## Volume per atom, density and density of states near the Fermi level calculated for crystals of space group Cmcm

In this example, 7 crystals of space group Cmcm are compared. Their volume per atom, density and density of states near the Fermi level were calculated with LDA, using SIESTA. The mean atomic mass in the table is not a result of the calculations. It follows directly from the formula.

| crystal | volume per atom (Å³) | density (g/cm³) | DOS within 0.2 eV of the Fermi level (states/eV per atom) | mean atomic mass (u) |
|---|---|---|---|---|
| BaSn | 36.9 | 5.76 | 0.37 | 128.02 |
| ZrSn2 | 22.1 | 8.22 | 0.35 | 109.55 |
| BaGe | 30.8 | 5.66 | 0.32 | 104.98 |
| BaSi | 29.3 | 4.68 | 0.36 | 82.71 |
| Si2Te | 24.8 | 4.09 | 0.23 | 61.26 |
| MnSnH3 | 8.9 | 6.63 | 0.30 | 35.33 |
| TiAl2 | 15.4 | 3.66 | 0.71 | 33.94 |

- The volume per atom ranges from 8.9 Å³ for MnSnH3 to 36.9 Å³ for BaSn.
- A higher mean atomic mass mostly goes with a larger volume per atom in this table, but not in every case.
- Not all crystals follow the trend, as ZrSn2 and BaSi show. The mean atomic mass is higher for ZrSn2 (109.55 u versus 82.71 u), but the volume per atom of ZrSn2, 22.1 Å³, is smaller than that of BaSi, 29.3 Å³.
- A single element is replaced by the next one down its group in the series BaSi 29.3 Å³, BaGe 30.8 Å³, BaSn 36.9 Å³. At each step, the volume per atom rises.
- A mean volume per atom of 32.3 Å³ is found for the 3 crystals that contain barium, and one of 17.8 Å³ for all the others.

Measured volumes are usually slightly larger than those from LDA, which means that the calculated densities are slightly too high.